### Table of bulk modulus, minimum optical phonon frequency and density for crystals of space group Amm2

This table holds calculated bulk modulus, minimum optical phonon frequency and density for 14 crystals of space group Amm2. The method is MACE-MPA-0, the program MACE.

| crystal | bulk modulus (GPa) | min. optical phonon at Γ (cm⁻¹) | density (g/cm³) |
|---|---|---|---|
| Al3NiCuPt | 145 | 92.3 | 8.12 |
| ScNbPb2O6 | 93 | 42.5 | 7.40 |
| TiTaNb2Ru4 | 216 | 84.7 | 10.78 |
| ZnCdSi4O10 | 168 | 75.7 | 4.48 |
| PtIr3Si2Ge2 | 185 | 57.2 | 13.91 |
| TaRuW | 266 | 57.6 | 16.14 |
| ScNb2VB4 | 248 | 178.6 | 6.09 |
| ZnCdGe4O10 | 136 | 75.3 | 5.52 |
| Ta2Mo2Si5Ge3 | 195 | 92.4 | 8.66 |
| Ba2SiGe | 30 | 65.6 | 4.78 |
| PdPt5Ge3 | 186 | 42.3 | 15.25 |
| Mg2ZnCuO4 | 107 | 59.5 | 3.93 |
| La2TiFeO6 | 45 | 31.1 | 3.81 |
| ZnCdSn4O10 | 131 | 67.2 | 5.98 |

- The highest bulk modulus in the table belongs to TaRuW, 266 GPa, the lowest to Ba2SiGe, 30 GPa.
- Crystals with a higher density mostly have a higher bulk modulus as well.
- Exceptions exist. For ScNbPb2O6, the density is 7.40 g/cm³ and the bulk modulus 93 GPa, for ZnCdSi4O10 they are 4.48 g/cm³ and 168 GPa, so the density of ScNbPb2O6 is higher while its bulk modulus is lower.
- In the series ZnCdSi4O10 168 GPa, ZnCdGe4O10 136 GPa, ZnCdSn4O10 131 GPa, one element moves down its group and the bulk modulus falls at each step.
- For ScNb2VB4, density 6.09 g/cm³ and bulk modulus 248 GPa, for ZnCdSn4O10, 5.98 g/cm³ and 131 GPa: close in density, clearly apart in bulk modulus.

Whether each of these crystals can actually be made is not shown by such calculations, and some are known only on paper.